Calculated mean nearest-neighbour distance and band gap of crystals that contain oxygen

I computed the mean nearest-neighbour distance and band gap of 7 crystals that contain oxygen at the SCAN+rVV10 level with VASP, and the table below summarizes the values.

```
crystal    structure  mean nearest-neighbour distance (Å)  band gap (eV)
BiFeO3           R3c                               2.0105          1.766
Ba4SrO5         I4/m                               2.6546          2.432
Ba4MgO5         I4/m                               2.4011          2.580
CsNbO3          P4mm                               2.1032          2.049
Ca2TiPtO6       I4/m                               2.0373          1.395
SrBi2O6        P-31m                               2.1635          1.621
Ba4CaO5         I4/m                               2.5594          2.475
```

There is a general tendency for the band gap to be larger when the mean nearest-neighbour distance is larger. This does not hold for Ba4SrO5 and Ba4MgO5. Although the mean nearest-neighbour distance of Ba4SrO5 is larger (2.6546 Å compared with 2.4011 Å), its band gap of 2.432 eV is smaller than the 2.580 eV of Ba4MgO5. I obtain the largest mean nearest-neighbour distance for Ba4SrO5, with 2.6546 Å, and the smallest for BiFeO3, with 2.0105 Å.